# Calculated elastic constant C33, minimum optical phonon frequency and formation energy for crystals that contain bismuth

The table below lists the elastic constant C33, minimum optical phonon frequency and formation energy of 7 crystals that contain bismuth, all calculated with PBEsol in the unnamed plane-wave code.

```
crystal,structure,C33 (GPa),min. optical phonon at Γ (cm⁻¹),formation energy (eV/atom)
Al2BiP,P3m1,118,24.95,-0.1146
Gd2BiN,P4/nmm,131,43.93,-1.3532
Lu2BiN,P4/nmm,139,46.76,-1.3010
Ga4CdBi4S,R3m,83,21.59,-0.0598
ThBi2,P4/nmm,102,40.31,-0.5697
CaBiAsO6,P312,111,102.66,-1.6092
ScAlBi2O6,P4/mmm,330,-274.72,-2.1151
```

The formation energy is highest for Ga4CdBi4S, at -0.0598 eV/atom, and lowest for ScAlBi2O6, at -2.1151 eV/atom. Crystals with a higher formation energy mostly have a lower elastic constant C33, although this is a tendency rather than a strict rule. Lu2BiN and CaBiAsO6 go against this. The formation energy is higher for Lu2BiN (-1.3010 eV/atom) than for CaBiAsO6 (-1.6092 eV/atom), whereas the elastic constant C33 of Lu2BiN, 139 GPa, is higher than that of CaBiAsO6, 111 GPa.

In the table of phonon frequencies, a negative value stands for an imaginary frequency. Whenever one appears, the structure is not stable in this form.